**Crystals of the WC type, Fermi velocity, density and lattice parameter a from calculation**

The table lists the Fermi velocity, density and lattice parameter a of 7 crystals of the WC type, calculated with PBE+rVV10L in VASP.

| crystal | mean Fermi velocity (×10⁵ m/s) | density (g/cm³) | a (Å) |
|---|---|---|---|
| InCu | 10.2 | 8.217 | 3.16 |
| LiRh | 4.3 | 6.899 | 2.65 |
| InNi | 5.0 | 8.780 | 3.09 |
| VC | 2.8 | 5.627 | 2.83 |
| MoP | 6.2 | 7.311 | 3.23 |
| InAg | 11.4 | 8.885 | 3.21 |
| InAu | 10.4 | 11.266 | 3.87 |

The density of InAu, 11.266 g/cm³, is the maximum of the set. The minimum, 5.627 g/cm³, belongs to VC. A higher density is mostly accompanied by a higher Fermi velocity. Compared with InCu, InNi has a higher density (8.780 g/cm³ against 8.217 g/cm³), while its Fermi velocity is lower (5.0 ×10⁵ m/s against 10.2 ×10⁵ m/s).